The table below lists the energy above the bulk and mean nearest-neighbour distance of 15 sheets that contain tin, all calculated with PET-OMat-S+D3(BJ) in UPET.

| crystal | form | energy above the bulk (J/m²) | mean nearest-neighbour distance (Å) |
|---|---|---|---|
| SnO | single layer | 0.370 | 2.14 |
| BaSnF4 | single layer | 0.291 | 2.35 |
| Pt3SnS8 | single layer | 0.491 | 2.41 |
| GeSnS4 | single layer | 0.307 | 2.46 |
| TiPtSnSe6 | 3 layers | 0.505 | 2.55 |
| ZnSnSe2 | 4 layers | 0.385 | 2.57 |
| ZrSn3S8 | 2 layers | 0.345 | 2.57 |
| SnS2 | 4 layers | 0.326 | 2.58 |
| Sn3SeS5 | 3 layers | 0.342 | 2.59 |
| ZrSnSe2S2 | 2 layers | 0.387 | 2.60 |
| Sn4Se5S3 | single layer | 0.340 | 2.64 |
| Sn4Se7S | 2 layers | 0.372 | 2.69 |
| HfSn2Se6 | 2 layers | 0.385 | 2.70 |
| Mg2SnBr6 | single layer | 0.187 | 2.72 |
| GeSnBi4Te8 | single layer | 0.494 | 3.01 |

As far as this table shows, the mean nearest-neighbour distance cannot be told from the energy above the bulk.